Table of change in volume per atom, distance to the site's neighbours and density of states near the Fermi level, antimony-doped crystals

Listed: change in volume per atom, distance to the site's neighbours and density of states near the Fermi level of 10 antimony-doped crystals. All values were calculated with r2SCAN in the unnamed code.

| crystal | crystal structure | defect | change in volume (%) | mean distance to neighbours (Å) | DOS within 0.4 eV of the Fermi level (states/eV per atom) |
|---|---|---|---|---|---|
| Pd | fcc | Sb-doped, cell of 27 atoms | 1.125 | 2.7759 | 1.45 |
| W | bcc | Sb-doped, cell of 32 atoms | 0.531 | 2.8098 | 0.44 |
| ZrN | rock salt | Sb-doped, cell of 32 atoms | 1.381 | 2.3189 | 0.30 |
| Fe3Ge | Cu3Au type | Sb-doped, cell of 32 atoms | 1.801 | 2.6582 | 0.45 |
| ThBi | Imma | Sb-doped, cell of 32 atoms | -0.339 | 3.4978 | 0.92 |
| VMoN2 | P-6m2 | Sb-doped, cell of 36 atoms | 3.466 | 2.2577 | 0.47 |
| NbN | WC type | Sb-doped, cell of 36 atoms | 1.239 | 2.3858 | 0.08 |
| Pt | fcc | Sb-doped, cell of 27 atoms | 1.069 | 2.7968 | 1.30 |
| Nb | bcc | Sb-doped, cell of 54 atoms | 0.179 | 2.9208 | 1.27 |
| Ge2Sn3 | Cm | Sb-doped, cell of 30 atoms | 0.169 | 3.1631 | 0.41 |

The distance to the site's neighbours and the change in volume per atom tend to move in opposite directions. An exception is Sb-doped Fe3Ge: its distance to the site's neighbours is larger than that of Sb-doped ZrN (2.6582 Å against 2.3189 Å), yet its change in volume per atom is larger (1.801 % against 1.381 %).

Split by whether they contain nitrogen, the crystals give mean distances to the site's neighbours of 2.3208 Å (3 crystals) and 2.9461 Å (the rest). The distance to the site's neighbours of Sb-doped ThBi, 3.4978 Å, is the largest distance to the site's neighbours in the table. At the other end stands Sb-doped VMoN2 with 2.2577 Å.